This table holds the density of states near the Fermi level and product of resistivity and mean free path for 13 crystals of two elements. None of it is measured: the numbers were computed with LAK, using VASP 6.6.1.

| crystal | DOS within 0.2 eV of the Fermi level (states/eV per atom) | resistivity × mean free path (×10⁻¹⁶ Ω m²) |
|---|---|---|
| IrRu (WC type) | 0.9 | 5.1 |
| PtRu (WC type) | 1.4 | 5.6 |
| VW (CsCl type) | 0.9 | 5.8 |
| VMo (CsCl type) | 0.8 | 6.5 |
| NbC (rock salt) | 0.4 | 7.2 |
| LiAs (P4/mmm) | 0.2 | 9.3 |
| TiAl (P4/mmm) | 0.8 | 9.4 |
| AlCu (CsCl type) | 0.3 | 10.2 |
| LiBi (P4/mmm) | 0.3 | 10.4 |
| TiH2 (fluorite) | 0.6 | 11.3 |
| VRe (CsCl type) | 0.4 | 13.0 |
| MoC (WC type) | 0.2 | 18.7 |
| WC (WC type) | 0.1 | 39.3 |

Where the product of resistivity and mean free path is larger, the density of states near the Fermi level is usually lower. An exception to watch for is TiH2. Its product of resistivity and mean free path of 11.3 ×10⁻¹⁶ Ω m² is above the 9.3 ×10⁻¹⁶ Ω m² of LiAs, and still its density of states near the Fermi level (0.6 states/eV per atom) is higher than that of LiAs (0.2 states/eV per atom). The 3 crystals that contain carbon have a mean product of resistivity and mean free path of 21.7 ×10⁻¹⁶ Ω m². The others average 8.7 ×10⁻¹⁶ Ω m².